Basal-plane phonon-limited hole mobility at 300 K and volume per atom of crystals of space group I-4m2 that contain phosphorus

Calculations with r2SCAN in VASP give the basal-plane phonon-limited hole mobility at 300 K and volume per atom shown here. The set holds 13 crystals of space group I-4m2 that contain phosphorus. Mobilities combine HSE06 bands (VASP) with GGA electron–phonon couplings (Quantum ESPRESSO). One column is different. The mean atomic mass comes from the formula, not from the calculations.

| crystal | basal-plane phonon-limited hole mobility at 300 K (cm²/(V s)) | mean atomic mass (u) | volume per atom (Å³) |
|---|---|---|---|
| Al3AsP2 | 159 | 36 | 21.246 |
| Al2InP3 | 179 | 44 | 22.083 |
| AlGa2P3 | 182 | 43 | 20.319 |
| Al2GaAsP2 | 185 | 43 | 21.180 |
| Al2InAsP2 | 240 | 51 | 22.894 |
| Al2GaAs2P | 275 | 51 | 22.008 |
| In2BP3 | 277 | 56 | 20.397 |
| AlGa2AsP2 | 323 | 51 | 21.133 |
| Al2BP3 | 324 | 26 | 17.374 |
| Ga3AsP2 | 359 | 58 | 21.049 |
| Al2BAsP2 | 435 | 34 | 18.075 |
| Ga2BP3 | 606 | 41 | 17.144 |
| AlB2AsP2 | 1059 | 31 | 15.098 |

Of all the crystals here, AlB2AsP2 has the highest basal-plane phonon-limited hole mobility at 300 K. Its value is 1059 cm²/(V s). The lowest basal-plane phonon-limited hole mobility at 300 K is that of Al3AsP2, 159 cm²/(V s). Volume per atom and basal-plane phonon-limited hole mobility at 300 K tend to move in opposite directions. Where the volume per atom is larger, the basal-plane phonon-limited hole mobility at 300 K is mostly lower. One exception is Al2InAsP2 compared with Al3AsP2. The volume per atom of Al2InAsP2 is larger (22.894 Å³ against 21.246 Å³). Its basal-plane phonon-limited hole mobility at 300 K, 240 cm²/(V s), is still higher than the 159 cm²/(V s) of Al3AsP2.